For 8 crystals that contain germanium, the maximum atomic spin moment and maximum atomic orbital moment were calculated with PBEsol+SOC using VASP 6.6.1. The results are collected in the following table. Prior to these calculations, all structures were relaxed with PBEsol.

```
crystal,structure,max. spin moment of an atom (μB),max. orbital moment of an atom (μB)
Mn3CdGe2,P6/mmm,2.34,0.01
GaFe6Ge2,P-62m,2.17,0.07
MnCoGe,P6_3/mmc,2.49,0.02
MnCoRhGe,F-43m,3.32,0.04
Fe6Ge2B,P-62m,2.25,0.06
Fe2CoGe,F-43m,2.62,0.05
Mn3Ge2Pb,P6/mmm,2.02,0.02
Fe6SiGeB,P-6,2.20,0.05
```

No crystal in the table exceeds the maximum atomic spin moment of MnCoRhGe, which is 3.32 μB, and none falls below that of Mn3Ge2Pb, which is 2.02 μB. Sorting the crystals by maximum atomic spin moment does not bring out any consistent trend in the maximum atomic orbital moment. Among the crystals in the table, 3 contain cobalt. Their mean maximum atomic spin moment is 2.81 μB, while that of the rest is 2.20 μB.